# The density and mean nearest-neighbour distance of crystals of space group P4/mmm that contain molybdenum

The following table gives calculated density and mean nearest-neighbour distance for 16 crystals of space group P4/mmm that contain molybdenum. The calculations used PET-OMat-S as implemented in UPET. The mean atomic mass is not a calculated result but follows directly from the chemical formula.

| crystal | mean atomic mass (u) | density (g/cm³) | mean nearest-neighbour distance (Å) |
|---|---|---|---|
| K2TiMoO6 | 31.80 | 4.3 | 2.0950 |
| Li5MoAs2N | 32.72 | 4.0 | 2.2151 |
| K2RuMoO6 | 37.12 | 5.0 | 2.1018 |
| Ti2NbMoN4 | 42.58 | 7.0 | 2.1230 |
| RbYMo2O6 | 46.23 | 5.8 | 2.1670 |
| TiAl2Mo | 49.45 | 5.2 | 2.7463 |
| CoMoSi2 | 52.76 | 7.0 | 2.5346 |
| NbMoCN | 53.72 | 8.3 | 2.1974 |
| Al5CuWMo | 59.78 | 6.7 | 2.6778 |
| NbCo6Mo | 67.81 | 9.6 | 2.5256 |
| HfMoN2 | 75.61 | 11.4 | 2.1714 |
| Ni3PtMo4 | 94.37 | 11.4 | 2.6386 |
| HfNbCr2Mo4 | 94.90 | 10.1 | 2.7164 |
| TaNbMo6 | 106.19 | 10.5 | 2.6588 |
| Ta2VMo3 | 116.78 | 12.0 | 2.7401 |
| Ru2WMo | 120.48 | 13.4 | 2.7471 |

In most pairs of crystals, the one whose mean nearest-neighbour distance is larger also has the higher mean atomic mass. Take TiAl2Mo and HfMoN2. The mean nearest-neighbour distance of TiAl2Mo is larger, 2.7463 Å against 2.1714 Å, but its mean atomic mass, 49.45 u, is lower than that of HfMoN2, 75.61 u. Likewise, Li5MoAs2N and RbYMo2O6 do not follow the pattern. With 2.2151 Å, Li5MoAs2N has the larger mean nearest-neighbour distance of the two, compared with 2.1670 Å for RbYMo2O6, yet the mean atomic mass of Li5MoAs2N (32.72 u) is lower than that of RbYMo2O6 (46.23 u). Although their mean nearest-neighbour distance is almost equal (2.7463 Å for TiAl2Mo, 2.7471 Å for Ru2WMo), the two crystals differ markedly in mean atomic mass, with 49.45 u and 120.48 u.